We start from 13 crystals of three elements. For each of them the table gives the effective hole mass, elastic constant C44, elastic constant C33 and elastic constant C13, calculated at the PBEsol level with the unnamed plane-wave code.

```json
[
  {"crystal": "ScInO3", "structure": "R-3", "hole mass (mₑ)": 1.800, "C44 (GPa)": 72, "C33 (GPa)": 234, "C13 (GPa)": 117},
  {"crystal": "ZrZnN2", "structure": "P3m1", "hole mass (mₑ)": 0.456, "C44 (GPa)": 51, "C33 (GPa)": 356, "C13 (GPa)": 99},
  {"crystal": "MgSnO3", "structure": "R-3", "hole mass (mₑ)": 1.855, "C44 (GPa)": 71, "C33 (GPa)": 227, "C13 (GPa)": 82},
  {"crystal": "Ga6PN5", "structure": "P31m", "hole mass (mₑ)": 0.395, "C44 (GPa)": 77, "C33 (GPa)": 334, "C13 (GPa)": 80},
  {"crystal": "Ba3Sc2O6", "structure": "I4/mmm", "hole mass (mₑ)": 1.369, "C44 (GPa)": 43, "C33 (GPa)": 165, "C13 (GPa)": 63},
  {"crystal": "SnPb3O6", "structure": "R-3", "hole mass (mₑ)": 1.517, "C44 (GPa)": 51, "C33 (GPa)": 157, "C13 (GPa)": 57},
  {"crystal": "Zn2TeSe", "structure": "I-42d", "hole mass (mₑ)": 0.221, "C44 (GPa)": 36, "C33 (GPa)": 79, "C13 (GPa)": 46},
  {"crystal": "Ga5InP6", "structure": "P3m1", "hole mass (mₑ)": 0.304, "C44 (GPa)": 38, "C33 (GPa)": 179, "C13 (GPa)": 37},
  {"crystal": "Mg5Te4S", "structure": "I-4m2", "hole mass (mₑ)": 0.458, "C44 (GPa)": 17, "C33 (GPa)": 43, "C13 (GPa)": 35},
  {"crystal": "MgHgTe2", "structure": "I-42d", "hole mass (mₑ)": 0.195, "C44 (GPa)": 18, "C33 (GPa)": 50, "C13 (GPa)": 34},
  {"crystal": "Al2SbAs", "structure": "R3m", "hole mass (mₑ)": 0.219, "C44 (GPa)": 29, "C33 (GPa)": 120, "C13 (GPa)": 33},
  {"crystal": "CaWS4", "structure": "I4_1/a", "hole mass (mₑ)": 1.153, "C44 (GPa)": 12, "C33 (GPa)": 49, "C13 (GPa)": 32},
  {"crystal": "K4BrCl3", "structure": "R-3m", "hole mass (mₑ)": 2.104, "C44 (GPa)": 14, "C33 (GPa)": 26, "C13 (GPa)": 14}
]
```

In this table the effective hole mass and the elastic constant C13 show no clear relation to each other.